## A table of maximum shift of a host atom, density of states near the Fermi level and defect formation energy for point defects in crystals that contain niobium

This table gathers 10 point defects in crystals that contain niobium and gives the maximum shift of a host atom, density of states near the Fermi level and defect formation energy of each, as PBEsol predicts them in Quantum ESPRESSO.

| crystal | crystal structure | defect | max. shift of a host atom (Å) | DOS within 0.4 eV of the Fermi level (states/eV per atom) | defect formation energy (eV) |
|---|---|---|---|---|---|
| ZrNbCN | R3m | N-on-C antisite, cell of 28 atoms | 0.04 | 0.3 | -1.563 |
| Ti2TaNbC4 | R3m | Ta-on-Nb antisite, cell of 32 atoms | 0.01 | 0.3 | -0.151 |
| TaNb3N4 | C2 | Nb-on-Ta antisite, cell of 32 atoms | 0.01 | 0.1 | 0.005 |
| TaNb4N5 | P-6m2 | Nb-on-Ta antisite, cell of 40 atoms | 0.01 | 0.1 | 0.014 |
| TiNbC2 | P4/mmm | O interstitial, cell of 33 atoms | 0.29 | 0.3 | 1.650 |
| TiNbCo4 | F-43m | Ti vacancy, cell of 23 atoms | 0.25 | 1.4 | 2.972 |
| Nb5Te4 | I4/m | Nb interstitial, cell of 28 atoms | 0.33 | 0.7 | 4.065 |
| TaNbC2 | P-6m2 | Ta vacancy, cell of 31 atoms | 0.11 | 0.4 | 4.949 |
| TaNb2VO8 | Cmm2 | O vacancy (site 2 of 4), cell of 23 atoms | 0.22 | 0.5 | 5.953 |
| Sr2TiNbO6 | P4/mmm | O vacancy (next to 2 Nb), cell of 29 atoms | 0.15 | 0.3 | 6.306 |

Where the density of states near the Fermi level is higher, the maximum shift of a host atom tends to be larger too. Compare the Ta vacancy in TaNbC2 with the O interstitial in TiNbC2. The density of states near the Fermi level is higher for the Ta vacancy in TaNbC2, 0.4 states/eV per atom against 0.3 states/eV per atom, and still the maximum shift of a host atom of the Ta vacancy in TaNbC2 is smaller: 0.11 Å against 0.29 Å. The mean maximum shift of a host atom reaches 0.02 Å in the 3 crystals that contain nitrogen and 0.19 Å in the remaining crystals.